The table below lists the density of states near the Fermi level and defect formation energy of 15 point defects in crystals that contain nickel. All values were calculated with r2SCAN using VASP.

```
crystal      crystal structure                                             defect  DOS within 0.4 eV of the Fermi level (states/eV per atom)  defect formation energy (eV)
Ni3PdRu4Si4                 Pm         Ru vacancy (site 1 of 4), cell of 23 atoms                                                      0.653                          1.18
NiSi                      Pmmn                   O interstitial, cell of 33 atoms                                                      0.273                          0.58
CoNi3Si8                  Pmmm                  Ni interstitial, cell of 25 atoms                                                      0.188                          0.92
Ti2NiPtSi2              Pmn2_1                       Pt vacancy, cell of 23 atoms                                                      0.528                          3.08
NaLaNi4Si2               P-6m2         Ni vacancy (site 2 of 2), cell of 31 atoms                                                      0.597                          0.64
AlNi                 CsCl type                   N interstitial, cell of 33 atoms                                                      0.380                          1.65
Ni2Cu7                   P-31m                       Ni vacancy, cell of 26 atoms                                                      0.509                          1.22
Ti2CoNi2Si4               P3m1                Ni-on-Co antisite, cell of 36 atoms                                                      0.258                         -0.29
Al2CoNi                   P2_1                Ni-on-Co antisite, cell of 32 atoms                                                      0.624                         -0.62
Al2NiPt                 I4/mmm  Ni-on-Al antisite (site 2 of 2), cell of 32 atoms                                                      0.446                          1.37
NiSb2                     Pnnm                       Ni vacancy, cell of 23 atoms                                                      0.426                          1.82
SrGa2NiPt               P4/nmm                       Ni vacancy, cell of 29 atoms                                                      0.479                          0.52
CoNi                      R-3m                       Ni vacancy, cell of 31 atoms                                                      1.015                          1.71
CoNi3MoSi7                 R3m                  Co interstitial, cell of 37 atoms                                                      0.357                         -0.53
FeNi6Pt                  Fm-3m                Ni-on-Pt antisite, cell of 32 atoms                                                      0.877                          0.53
```

If we compare the density of states near the Fermi level with the defect formation energy, no clear pattern appears in this set of crystals. Each defect is neutral, and its energy is calculated for an exchange of atoms with the pure elements.